A table of crystals of two elements: effective electron mass, effective hole mass and minimum direct gap

Using LDA in FLEUR, we calculated the effective electron mass, effective hole mass and minimum direct gap of 11 crystals of two elements, and the results are collected in the table below. Each structure had first been relaxed with r2SCAN+D3(BJ), a separate method from that used for the calculations themselves. Unlike the other columns, the mean atomic mass was not calculated but simply read off the chemical formula.

| crystal | structure | mean atomic mass (u) | electron mass (mₑ) | hole mass (mₑ) | minimum direct gap (eV) |
|---|---|---|---|---|---|
| Bi2Te3 | R-3m | 160.15 | 0.09 | 0.143 | 0.344 |
| GaSe | R3m | 74.35 | 0.10 | 0.211 | 0.729 |
| HfSe2 | CdI2 type | 112.14 | 0.42 | 0.228 | 1.315 |
| WS2 | R3m | 82.65 | 0.56 | 0.666 | 1.836 |
| HfS2 | CdI2 type | 80.87 | 0.56 | 0.719 | 1.698 |
| MoS2 | R3m | 53.36 | 0.64 | 0.732 | 1.698 |
| HfS2 | P6_3mc | 80.87 | 0.59 | 0.744 | 1.733 |
| SnSe2 | CdI2 type | 92.22 | 0.29 | 0.936 | 0.911 |
| MoSe2 | P6_3/mmc | 84.63 | 0.56 | 0.939 | 1.396 |
| SnS2 | CdI2 type | 60.94 | 0.40 | 1.069 | 1.698 |
| SnS2 | P6_3mc | 60.94 | 0.37 | 1.373 | 1.364 |

On the whole, crystals with a larger minimum direct gap also have a larger effective electron mass, though the rule is not strict. One pair that breaks the pattern is WS2 and MoS2. Although WS2 has a larger minimum direct gap (1.836 eV, compared with 1.698 eV for MoS2), its effective electron mass is smaller (0.56 mₑ, compared with 0.64 mₑ). Of all the crystals here, WS2 has the largest minimum direct gap, at 1.836 eV, and Bi2Te3 the smallest minimum direct gap, at 0.344 eV.